**Computed volume per atom, effective electron mass, density and minimum direct gap for crystals of four elements**

The table below lists the volume per atom, effective electron mass, density and minimum direct gap of 9 crystals of four elements, all calculated with PBE in VASP.

\begin{tabular}{lrrrr}
\hline
crystal & volume per atom (Å³) & electron mass (mₑ) & density (g/cm³) & minimum direct gap (eV) \\
\hline
Zn3TeSeS (P3m1) & 24.32 & 0.097 & 4.9 & 0.3 \\
Zn4TeSe2S (Pm) & 24.14 & 0.106 & 5.0 & 0.6 \\
Al4In3As2P5 (Cm) & 23.78 & 0.110 & 3.8 & 1.1 \\
Ba2InAgO4 (P4/mmm) & 19.17 & 0.263 & 6.1 & 1.5 \\
Al3BiAs2O12 (C2) & 15.30 & 1.312 & 3.8 & 1.8 \\
CsScPBr (R3m) & 30.31 & 0.809 & 4.0 & 1.8 \\
NaHf2BiO6 (P4mm) & 14.26 & 0.968 & 8.0 & 2.8 \\
BaZr2SnO6 (Amm2) & 15.10 & 0.713 & 5.9 & 3.5 \\
Sc2P3H3O9 (P6\_3/m) & 14.43 & 1.971 & 2.2 & 4.7 \\
\hline
\end{tabular}

No crystal here has a volume per atom above that of CsScPBr, 30.31 Å³, and none falls below that of NaHf2BiO6, 14.26 Å³. Sort the crystals by volume per atom, and their minimum direct gaps mostly run the other way. With a volume per atom of 30.31 Å³, CsScPBr outranks Al4In3As2P5 at 23.78 Å³. Its minimum direct gap, however, comes out larger: 1.8 eV for CsScPBr against 1.1 eV for Al4In3As2P5. Calculations with PBE usually give slightly larger volumes than measurement, and correspondingly slightly lower densities. Calculations like these say nothing about whether each crystal can be made, and some of the crystals are purely theoretical.